Calculated effective electron mass and band gap of crystals that contain lead

For 11 crystals that contain lead I computed effective electron mass and band gap at the mBJ level in VASP. The table gives the values. The crystal structures were relaxed beforehand with HSE06.

| crystal | structure | electron mass (mₑ) | band gap (eV) |
|---|---|---|---|
| Pb2TeSe | P4/mmm | 0.19 | 0.64 |
| Ge3PbTe4 | R3m | 0.23 | 0.82 |
| GePbTe2 | Pm | 0.20 | 0.92 |
| PbSe | rock salt | 0.19 | 0.95 |
| GePb3Te4 | R3m | 0.21 | 1.08 |
| PbTe | rock salt | 0.17 | 1.18 |
| CaPb2O5 | C2/c | 0.34 | 1.56 |
| Pb2Bi2O7 | Fd-3m | 3.89 | 2.65 |
| BaPb3O4 | I4mm | 1.68 | 2.78 |
| CaSn2PbO6 | P4/mmm | 0.30 | 3.14 |
| Li8SnPbO8 | Amm2 | 0.82 | 3.49 |

Sorting by effective electron mass shows a tendency: the crystals with a larger effective electron mass mostly have a larger band gap. Ge3PbTe4 and PbTe are an exception. Ge3PbTe4 has the larger effective electron mass (0.23 mₑ against 0.17 mₑ). Yet its band gap is smaller, at 0.82 eV against 1.18 eV.

Likewise, Pb2Bi2O7 does not follow the tendency when compared with CaSn2PbO6. With 3.89 mₑ it has the larger effective electron mass (against 0.30 mₑ for CaSn2PbO6), while its band gap is smaller than that of CaSn2PbO6, at 2.65 eV versus 3.14 eV. Of all the crystals, Li8SnPbO8 has the largest band gap, at 3.49 eV, and Pb2TeSe has the smallest, at 0.64 eV. The mean band gap is 2.72 eV for the 5 crystals that contain oxygen and 0.93 eV for those that do not.